## Calculated values of formation energy and maximum atomic spin moment for crystals of space group R3

For 9 crystals of space group R3, the formation energy and maximum atomic spin moment were calculated with PBE, using CP2K. The results are collected in the following table. Unlike the other columns, the mean atomic mass was not calculated but taken from the chemical formula.

```
crystal     mean atomic mass (u)  formation energy (eV/atom)  max. spin moment of an atom (μB)
Ti2MnZnO6                     31                       -2.44                              4.67
CrFe3O6                       32                       -1.54                              3.92
Ni3TeO6                       40                       -0.71                              1.56
NiSbO3                        46                       -0.89                              1.50
AlFeBiAsO6                    46                       -1.53                              4.21
YCr2BiO6                      50                       -2.08                              3.11
Cr2InBiO6                     52                       -1.58                              3.12
Hf2MnZnO6                     57                       -2.69                              4.83
MnBiO3                        62                       -1.35                              4.58
```

Of all the crystals listed, Ni3TeO6 had the highest formation energy and Hf2MnZnO6 the lowest. As a tendency, the formation energy decreased across the table as the maximum atomic spin moment increased. An exception was found in MnBiO3 and YCr2BiO6. Although the maximum atomic spin moment was larger for MnBiO3 (4.58 μB) than for YCr2BiO6 (3.11 μB), the formation energy of MnBiO3 was higher: -1.35 eV/atom against -2.08 eV/atom. For Ti2MnZnO6 and MnBiO3, the maximum atomic spin moment was almost the same (4.67 μB and 4.58 μB), while the formation energy was not (-2.44 eV/atom and -1.35 eV/atom). For the 3 crystals that contain manganese, the mean formation energy was -2.16 eV/atom. For the rest of the table it was -1.39 eV/atom.